## Calculated values of shear modulus, lattice parameter a and elastic constant C13 for crystals of space group P4/m that contain oxygen

The table lists 13 crystals of space group P4/m that contain oxygen together with their shear modulus, lattice parameter a and elastic constant C13, calculated with MACE-MPA-0 in MACE.

| crystal | shear modulus (GPa) | a (Å) | C13 (GPa) |
|---|---|---|---|
| Li2VBiO6 | 58.1 | 5.40 | 47.22 |
| Li2BiSbO6 | 57.9 | 5.53 | 48.62 |
| Li2ZrWO6 | 72.0 | 5.52 | 49.07 |
| Li2TaSbO6 | 97.4 | 5.42 | 56.42 |
| Li2TaNbO6 | 92.7 | 5.44 | 57.44 |
| Li2TaAsO6 | 107.3 | 5.24 | 59.28 |
| Na2TaNbO6 | 100.6 | 5.56 | 64.78 |
| Sr2ZrHfO6 | 92.6 | 5.81 | 92.97 |
| TaNbAg2O6 | 78.8 | 5.61 | 93.96 |
| Sr2HfNbO6 | 80.5 | 5.77 | 96.23 |
| Sr2ZrNbO6 | 75.4 | 5.78 | 97.28 |
| ZrNbPb2O6 | 49.5 | 5.83 | 113.01 |
| HfCd2SnO6 | 74.7 | 5.64 | 113.43 |

The lattice parameter a and the elastic constant C13 tend to rise together across the table. Of Li2BiSbO6 and Li2TaAsO6, it is Li2BiSbO6 that has the larger lattice parameter a (5.53 Å, against 5.24 Å for Li2TaAsO6). Its elastic constant C13, however, is lower: 48.62 GPa against 59.28 GPa. A mean lattice parameter a of 5.42 Å is found for the 6 crystals that contain lithium, and one of 5.71 Å for the rest. Not all of these crystals are necessarily accessible in practice. Calculations of this kind do not settle the question, and some of the crystals exist only on paper.